Density of states near the Fermi level and Fermi velocity across a set of crystals of three elements

The 7 crystals of three elements in the following table are characterised by their density of states near the Fermi level and Fermi velocity, each value being the result of a calculation with WC in SIESTA. All structures had first been relaxed with PBE, and the present calculations were carried out on these relaxed structures.

| crystal | structure | DOS within 0.2 eV of the Fermi level (states/eV per atom) | mean Fermi velocity (×10⁵ m/s) |
|---|---|---|---|
| Li2LuMg | Heusler | 1.1 | 3.08 |
| VGe2B | R3m | 0.7 | 3.13 |
| NbSiC2 | P-4m2 | 0.6 | 3.41 |
| Mn2BiSb | P-6m2 | 0.5 | 5.19 |
| Ni2SiGe | Pmm2 | 0.5 | 5.26 |
| FeNiB2 | Amm2 | 0.4 | 3.46 |
| ScVC2 | R-3m | 0.2 | 4.03 |

- The Fermi velocity and the density of states near the Fermi level tend to run in opposite directions: where the Fermi velocity is higher, the density of states near the Fermi level is mostly lower.
- The tendency does not hold everywhere. Compared with ScVC2, Ni2SiGe has the higher Fermi velocity (5.26 ×10⁵ m/s against 4.03 ×10⁵ m/s) but a density of states near the Fermi level that is higher, 0.5 states/eV per atom against 0.2 states/eV per atom.
- Li2LuMg and VGe2B have nearly the same Fermi velocity, 3.08 ×10⁵ m/s and 3.13 ×10⁵ m/s, but their densities of states near the Fermi level differ clearly, at 1.1 states/eV per atom and 0.7 states/eV per atom.
- The densities of states near the Fermi level range from 0.2 states/eV per atom for ScVC2 up to 1.1 states/eV per atom for Li2LuMg.